For 12 point defects in crystals that contain lanthanum, the distance to the site's neighbours and gap between filled and empty levels given here were computed with PBEsol, using VASP 6.6.1.

```
crystal,crystal structure,defect,mean distance to neighbours (Å),gap between filled and empty levels (eV)
LaB3O6,C2/c,"Y-doped, cell of 40 atoms",2.52,5.02
La5LuO9,Cm,5.56% N,2.45,0.33
La3ScO6,Amm2,16.7% F,2.71,0.00
LaBiO3,R3c,"Pb-doped, cell of 30 atoms",2.39,0.18
KLaHf2O6,I-42m,"Na-doped, cell of 40 atoms",3.12,4.08
La2O3,P-3m1,"Ti-doped, cell of 45 atoms",2.51,0.00
La3FeO6,R3,"Bi-doped, cell of 40 atoms",2.35,0.51
NaLaZr2O6,Imm2,"N-doped, cell of 30 atoms",2.14,0.53
CsLaAsCl,R3m,"Se-doped, cell of 28 atoms",3.03,0.00
LaB2ClO4,P-1,"F-doped, cell of 32 atoms",1.48,1.00
LaTaO4,Cmc2_1,"Mo-doped, cell of 24 atoms",1.96,0.05
La3YO6,Pm,8.33% F,2.43,0.00
```

Plotted against each other, the distance to the site's neighbours and the gap between filled and empty levels of these crystals scatter without a clear trend. The crystals Y-doped LaB3O6 and Ti-doped La2O3 have nearly the same distance to the site's neighbours, 2.52 Å and 2.51 Å, but their gap between filled and empty levels differs clearly, at 5.02 eV and 0.00 eV.